The band gap, effective hole mass and volume per atom of 15 crystals that contain scandium were computed with VASP 6.6.1, using SCAN, and are shown in the following table. The mean atomic mass column needs no calculation, since it follows from the formula alone.

```
crystal              mean atomic mass (u)  band gap (eV)  hole mass (mₑ)  volume per atom (Å³)
LaScO3 (P3m1)                          46          3.964           1.950                  13.8
Sc2AlInN4 (Cmmm)                       36          1.334           0.334                  11.0
ScBN2 (P-4m2)                          21          0.988           1.307                   9.7
KScSiO4 (P6_3)                         25          4.743           2.750                  16.6
Y2Sc5GaN8 (C222)                       37          0.739           0.375                  12.1
YScGa2N4 (I-4)                         41          2.871           1.932                  13.7
Sc4Au4Ge3Sn (P-43m)                   109          0.477           0.229                  20.4
Y2Sc5InN8 (C222)                       39          0.890           0.401                  12.4
ScAl2BiO6 (R3)                         40          3.345           1.545                  10.4
Y2Sc5AlN8 (C222)                       34          0.573           0.355                  11.9
Sc2AlBiO6 (P-6m2)                      42          2.326           0.871                  12.9
Sc2AlInO6 (P-6m2)                      33          2.975           1.409                  11.7
La2YScO6 (P3m1)                        51          3.962           2.850                  14.3
Sc2CdS4 (spinel)                       47          1.338           0.476                  22.3
YSc3InN5 (Imm2)                        41          0.980           0.458                  12.3
```

The effective hole mass ranges from 0.229 mₑ for Sc4Au4Ge3Sn to 2.850 mₑ for La2YScO6. As a rule, the effective hole mass is larger where the band gap is larger, though the rule is not strict. One exception is Sc2AlInN4. Its band gap is larger than that of Y2Sc5InN8 (1.334 eV against 0.890 eV), and still its effective hole mass, at 0.334 mₑ, is smaller than that of Y2Sc5InN8, at 0.401 mₑ. The mean effective hole mass is 1.896 mₑ for the 6 crystals that contain oxygen and 0.652 mₑ for all others. The effective hole mass rises throughout the series Y2Sc5AlN8 0.355 mₑ, Y2Sc5GaN8 0.375 mₑ, Y2Sc5InN8 0.401 mₑ, in which one element is taken from one row further down the same group each time.